## Computed gap between filled and empty levels and maximum atomic spin moment of selected titanium-doped crystals

For 19 titanium-doped crystals, we calculated the gap between filled and empty levels and maximum atomic spin moment with HSE06, using VASP, and collect the results in the following table. We did not relax the structures again. They had already been relaxed with r2SCAN.

| crystal | crystal structure | defect | gap between filled and empty levels (eV) | max. spin moment of an atom (μB) |
|---|---|---|---|---|
| AlBiO3 | R3c | Ti-doped, cell of 40 atoms | 2.877 | 0.9 |
| MgMnCr4Se8 | F-43m | Ti-doped, cell of 28 atoms | 1.221 | 4.5 |
| In2S3 | R-3c | Ti-doped, cell of 40 atoms | 0.934 | 0.9 |
| GaAlSb2 | I-42d | Ti-doped, cell of 40 atoms | 1.405 | 1.0 |
| ZnS | P6_3mc | Ti-doped, cell of 36 atoms | 1.617 | 1.6 |
| WO3 | P2_1/c | Ti-doped, cell of 32 atoms | 1.900 | 0.7 |
| GeTe | R3m | Ti-doped, cell of 32 atoms | 0.781 | 1.6 |
| GaCuSe2 | I-42d | Ti-doped, cell of 32 atoms | 1.511 | 0.9 |
| InP | zinc blende | Ti-doped, cell of 32 atoms | 0.804 | 0.8 |
| ZnTe | zinc blende | Ti-doped, cell of 32 atoms | 1.879 | 1.6 |
| GaP | wurtzite | Ti-doped, cell of 36 atoms | 0.839 | 0.8 |
| InHgAsSe | R3m | Ti-doped, cell of 28 atoms | 0.312 | 0.9 |
| GaN | wurtzite | Ti-doped, cell of 48 atoms | 0.933 | 0.9 |
| Al3As2P | Imm2 | Ti-doped, cell of 30 atoms | 1.792 | 0.9 |
| MgO | rock salt | Ti-doped, cell of 54 atoms | 1.727 | 1.6 |
| InAs | zinc blende | Ti-doped, cell of 32 atoms | 0.308 | 0.9 |
| KFeSe2 | C2/c | Ti-doped, cell of 32 atoms | 0.696 | 3.6 |
| LaAlO3 | R-3c | Ti-doped, cell of 40 atoms | 2.997 | 0.9 |
| Sc2O3 | C2/m | Ti-doped, cell of 45 atoms | 2.419 | 0.8 |

No clear trend links the maximum atomic spin moment to the gap between filled and empty levels in this table. The 5 crystals that contain oxygen have a mean gap between filled and empty levels of 2.384 eV, compared with 1.074 eV for the remaining crystals.